Band gaps of crystals that contain aluminium

This report covers 15 crystals that contain aluminium. Their band gaps were obtained from PW91 calculations carried out with Quantum ESPRESSO. Before these calculations, the structures had already been relaxed with PBEsol. We list the mean atomic mass as well, but it is fixed by the formula and not computed in these runs.

| crystal | mean atomic mass (u) | band gap (eV) |
|---|---|---|
| InAlSb2 (P3m1) | 96.33 | 0.450 |
| AlInSbAs (P3m1) | 84.62 | 0.000 |
| La2Al3Ga3Pd4 (P6/mmm) | 82.80 | 0.000 |
| AlGaInAs3 (Cm) | 72.72 | 0.518 |
| AlInSbN (P3m1) | 69.39 | 0.000 |
| Ti2Al3RhRu4 (P4mm) | 68.39 | 0.000 |
| LaAlAsP (Pmm2) | 67.95 | 0.342 |
| AlAs (Pa-3) | 50.95 | 0.359 |
| Al2GaAs2P (I-4m2) | 50.75 | 1.402 |
| Al2AsP (Cm) | 39.96 | 1.456 |
| YAlGa2N4 (Pm) | 38.92 | 1.679 |
| CaHfAl2O6 (P4/mmm) | 36.85 | 2.334 |
| YScAlN3 (P3m1) | 33.81 | 0.347 |
| GaAlN2 (P3m1) | 31.18 | 2.921 |
| AlB2AsP2 (I-4m2) | 30.91 | 0.600 |

If you compare two crystals from the table, the one with the higher mean atomic mass usually has the smaller band gap. The tendency does not hold for InAlSb2 and Ti2Al3RhRu4. The mean atomic mass of InAlSb2 is higher, 96.33 u compared with 68.39 u, but its band gap, 0.450 eV, is larger than that of Ti2Al3RhRu4, 0.000 eV. Averaged over the 3 crystals that contain antimony, the band gap is 0.150 eV. For the remaining crystals the average is 0.996 eV. With nearly equal mean atomic mass (31.18 u and 30.91 u), GaAlN2 and AlB2AsP2 still end up with quite different values of the band gap, 2.921 eV and 0.600 eV.

Measured band gaps are usually larger than those obtained with PW91.